We consider here 21 crystals that contain ruthenium, whose mean nearest-neighbour distances were computed with MACE-MPA-0 in MACE and are listed in the table that follows. It should be borne in mind that the mean atomic mass follows from the formula rather than from the calculations.

```
crystal,mean nearest-neighbour distance (Å),mean atomic mass (u)
RuP4 (P-1),2.216,44.99
CaHfRu2O6 (R32),2.040,51.67
TiAlCoRu (F-43m),2.589,58.71
NbIr2RuO8 (Cmmm),1.998,58.87
ScRuP (P-62m),2.537,59.00
TiRuP (P-62m),2.450,59.97
NiRuSiGe (P1),2.392,65.12
Ti2Ru (antifluorite),2.592,65.60
Co4Ru (C2/m),2.482,67.36
Co3Ni3Ru2 (P4mm),2.535,69.38
EuAl3Ru2 (P6/mmm),2.652,72.51
NbAl2Ru3 (Cmmm),2.641,75.01
Ru2P (antifluorite),2.407,77.70
NiRu (CsCl type),2.532,79.88
RuAs (NiAs type),2.524,88.00
CoRu3 (R-3m),2.623,90.54
SmRuSi (P4/nmm),2.641,93.17
NbRu (Cmmm),2.722,96.99
RhRu (C2/m),2.681,101.99
PtRhRu2 (P3m1),2.680,125.03
RuRe (P3m1),2.690,143.64
```

Taken as a whole, the table shows the mean atomic mass increasing with the mean nearest-neighbour distance, albeit not in every case. Compare TiAlCoRu with Ru2P: the mean nearest-neighbour distance is larger for TiAlCoRu (2.589 Å, against 2.407 Å), whereas the mean atomic mass is lower (58.71 u, against 77.70 u).

The tendency is also broken by Ti2Ru and RuAs. Of the two, Ti2Ru has the larger mean nearest-neighbour distance, 2.592 Å as against 2.524 Å, while its mean atomic mass (65.60 u) is nonetheless lower than that of RuAs (88.00 u). Consider RhRu and RuRe. Their mean nearest-neighbour distances are nearly equal, 2.681 Å against 2.690 Å, whereas their mean atomic masses, 101.99 u against 143.64 u, are not.